The table gives the mean nearest-neighbour distance and net spin moment per atom calculated for 13 crystals of four elements. The calculations were performed with VASP at the PBE level.

\begin{tabular}{lrr}
\hline
crystal & mean nearest-neighbour distance (Å) & net moment per atom (μB) \\
\hline
LiCe2ZnIn2 (P-6m2) & 2.8862 & 0.3 \\
MnFeNi2P2 (Pmn2\_1) & 2.2171 & 0.5 \\
Gd8SeS3O8 (P-3m1) & 2.4345 & 2.8 \\
Cd3CoAgPd3 (P4mm) & 2.7795 & 0.2 \\
TaV2MoSe6 (R3) & 2.5373 & 0.3 \\
KCr2FeO8 (C2/m) & 1.7816 & 0.4 \\
FeCoMo4B4 (P4/m) & 2.1223 & 0.2 \\
Cd4Fe2Te3Se3 (Pm) & 2.6329 & 0.7 \\
Rb2NaFeF6 (Fm-3m) & 2.2248 & 0.5 \\
Cr6CoRuN2 (P4/mmm) & 2.0445 & 0.1 \\
KHf2FeO6 (Amm2) & 2.0770 & 0.5 \\
Mn2CoCuGe2 (P-6m2) & 2.4481 & 1.0 \\
Cd3CoNi3Ag (P4mm) & 2.6048 & 0.3 \\
\hline
\end{tabular}

The smallest mean nearest-neighbour distance is obtained for KCr2FeO8, with 1.7816 Å, and the largest for LiCe2ZnIn2, with 2.8862 Å. No consistent trend linking the net spin moment per atom to the mean nearest-neighbour distance can be identified from the values listed. For Gd8SeS3O8 and Mn2CoCuGe2, the mean nearest-neighbour distance is practically identical, at 2.4345 Å and 2.4481 Å, whereas the net spin moment per atom differs markedly, at 2.8 μB and 1.0 μB.